## Crystals that contain oxygen: band gaps

Values: band gaps of 8 crystals that contain oxygen, obtained from r2SCAN calculations run in VASP 6.6.1. Each structure was first relaxed with PBE. Unlike the other columns, the mean atomic mass is fixed by the formula.

```
crystal             mean atomic mass (u)  band gap (eV)
Si3GeO8 (P2/m)                        24          4.295
CoNiO2 (Pmmm)                         37          1.144
HfSiO4 (F222)                         45          5.315
ZrHfO4 (P2_1/c)                       56          4.183
La2O3 (P-3m1)                         65          4.243
MgPbO2 (P4/nmm)                       66          2.301
TaO2 (P4_2/mnm)                       71          0.000
SnPbBi2O6 (P4/mmm)                    84          0.000
```

The band gap mostly falls as the mean atomic mass rises: a higher mean atomic mass tends to come with a smaller band gap. La2O3 goes against this: its mean atomic mass is higher than that of CoNiO2 (65 u against 37 u), yet its band gap is larger (4.243 eV against 1.144 eV).